# The formation energy and density of crystals of space group Pmm2 that contain arsenic

For 11 crystals of space group Pmm2 that contain arsenic, the formation energy and density were calculated with PBEsol using VASP, and the results are collected in the table below. The mean atomic mass listed in the table is not a result of the calculations but follows directly from the chemical formula.

| crystal | mean atomic mass (u) | formation energy (eV/atom) | density (g/cm³) |
|---|---|---|---|
| AlIn5As2P4 | 72.9 | -0.25 | 4.77 |
| Ga5InSb5As | 95.6 | -0.12 | 5.56 |
| Al5InAs4N2 | 48.1 | -0.39 | 4.29 |
| AlGaB2As4 | 52.3 | 0.45 | 4.74 |
| Al5InSb2As4 | 66.1 | -0.27 | 4.26 |
| Ga2In2SbAs3 | 89.5 | -0.18 | 5.53 |
| AlIn5Sb2As4 | 95.4 | -0.17 | 5.40 |
| Al4SbAs3 | 56.8 | -0.34 | 3.86 |
| Al4Sb2AsP | 57.2 | -0.26 | 3.76 |
| GaIn3AsP3 | 72.8 | -0.22 | 4.90 |
| AlGaIn2As2P2 | 67.3 | -0.29 | 4.66 |

The density ranges from 3.76 g/cm³ for Al4Sb2AsP to 5.56 g/cm³ for Ga5InSb5As. In most cases, a higher density is accompanied by a higher mean atomic mass. Al5InAs4N2 departs from this tendency: its density is higher than that of Al4Sb2AsP (4.29 g/cm³ against 3.76 g/cm³), yet its mean atomic mass is lower (48.1 u against 57.2 u). Since density is the mean atomic mass divided by the volume per atom, heavier atoms can be offset by a larger volume. This is the case for Al4Sb2AsP, whose volume per atom of 25.268 Å³ exceeds the 18.624 Å³ of Al5InAs4N2, so that Al4Sb2AsP is the less dense crystal. In density, AlIn5As2P4 and AlGaB2As4 are almost equal, at 4.77 g/cm³ and 4.74 g/cm³. In mean atomic mass, by contrast, they differ distinctly, at 72.9 u and 52.3 u. A mean density of 4.47 g/cm³ is found for the 8 crystals that contain aluminium, compared with 5.33 g/cm³ for the rest of the table.